### Values of defect formation energy and maximum shift of a host atom calculated for carbon interstitials

The table lists the defect formation energy and maximum shift of a host atom of 12 carbon interstitials, calculated with PBEsol in VASP.

| crystal | crystal structure | defect | defect formation energy (eV) | max. shift of a host atom (Å) |
|---|---|---|---|---|
| Pd | fcc | C interstitial, cell of 28 atoms | 0.5 | 0.053 |
| Au | I4/mmm | C interstitial, +1.6% biaxial strain in the (001) plane, cell of 28 atoms | 4.4 | 0.131 |
| CuAgRu | I4mm | C interstitial, cell of 28 atoms | 3.6 | 0.195 |
| Al4CuRu | I422 | C interstitial, cell of 25 atoms | 0.7 | 0.263 |
| Zr3NbC4 | R-3m | C interstitial, cell of 33 atoms | 3.8 | 0.345 |
| Hf2Ti2C3N | R-3m | C interstitial, cell of 33 atoms | 3.6 | 0.390 |
| NiSi2 | fluorite | C interstitial, cell of 25 atoms | 3.8 | 0.456 |
| TiCrC2 | R-3m | C interstitial, cell of 29 atoms | 3.3 | 0.508 |
| LaB6 | Pm-3m | C interstitial, cell of 29 atoms | 4.3 | 0.622 |
| SiC | Cm | C interstitial, cell of 25 atoms | 3.1 | 0.748 |
| RuO2 | P4_2/mnm | C interstitial, cell of 25 atoms | 3.4 | 1.275 |
| TiN | rock salt | C interstitial, cell of 33 atoms | 5.8 | 1.285 |

Knowing the maximum shift of a host atom of a crystal in this set says little about its defect formation energy. The C interstitial in TiN has the largest maximum shift of a host atom in the table, at 1.285 Å, and the C interstitial in Pd the smallest, at 0.053 Å. With a maximum shift of a host atom of 1.275 Å, the C interstitial in RuO2 nearly matches the C interstitial in TiN at 1.285 Å, yet the defect formation energy differs markedly, 3.4 eV against 5.8 eV. The defects carry no charge, and their energies assume exchange of atoms with the pure elements.